For 13 crystals of two elements, the Fermi velocity, density of states near the Fermi level and mean nearest-neighbour distance were calculated with rev-vdW-DF2, using CP2K, and are collected in the following table. No calculation was needed for the mean atomic mass, since it follows from the formula.

| crystal | mean atomic mass (u) | mean Fermi velocity (×10⁵ m/s) | DOS within 0.2 eV of the Fermi level (states/eV per atom) | mean nearest-neighbour distance (Å) |
|---|---|---|---|---|
| RuMo (WC type) | 98.5 | 5.0 | 0.927 | 2.73 |
| LaAg2 (P6/mmm) | 118.2 | 4.2 | 0.908 | 2.99 |
| TaSe2 (R3m) | 113.0 | 2.6 | 0.814 | 2.61 |
| HfN (wurtzite) | 96.2 | 4.2 | 0.694 | 2.11 |
| Ta3Ru (Fm-3m) | 161.0 | 5.1 | 0.609 | 2.79 |
| TiCu (P4/nmm) | 55.7 | 3.7 | 0.604 | 2.60 |
| TiAg (P4/nmm) | 77.9 | 3.9 | 0.597 | 2.79 |
| NbC (zinc blende) | 52.5 | 5.3 | 0.506 | 2.10 |
| PtSn (NiAs type) | 156.9 | 9.4 | 0.398 | 2.78 |
| PbC3 (P-4m2) | 60.8 | 6.6 | 0.373 | 1.86 |
| Al2Cu (antifluorite) | 39.2 | 11.5 | 0.283 | 2.50 |
| AlRh (CsCl type) | 64.9 | 5.5 | 0.265 | 2.60 |
| ZnSe (NiAs type) | 72.2 | 3.5 | 0.182 | 2.69 |

The mean nearest-neighbour distance and the mean atomic mass broadly rise together: the crystals with a larger mean nearest-neighbour distance mostly have a higher mean atomic mass. This does not hold for TiAg and TaSe2. The mean nearest-neighbour distance of TiAg is larger (2.79 Å against 2.61 Å), but its mean atomic mass is lower, at 77.9 u against 113.0 u. Al2Cu and PbC3 also depart from the tendency. Of the two, the larger mean nearest-neighbour distance belongs to Al2Cu (2.50 Å versus 1.86 Å), whereas the mean atomic mass of Al2Cu, 39.2 u, is lower than the 60.8 u of PbC3. A clear difference in mean atomic mass (113.0 u against 55.7 u) is found between TaSe2 and TiCu, even though their mean nearest-neighbour distances (2.61 Å and 2.60 Å) are close. Of all crystals listed, LaAg2 has the largest mean nearest-neighbour distance, at 2.99 Å, and PbC3 the smallest, at 1.86 Å.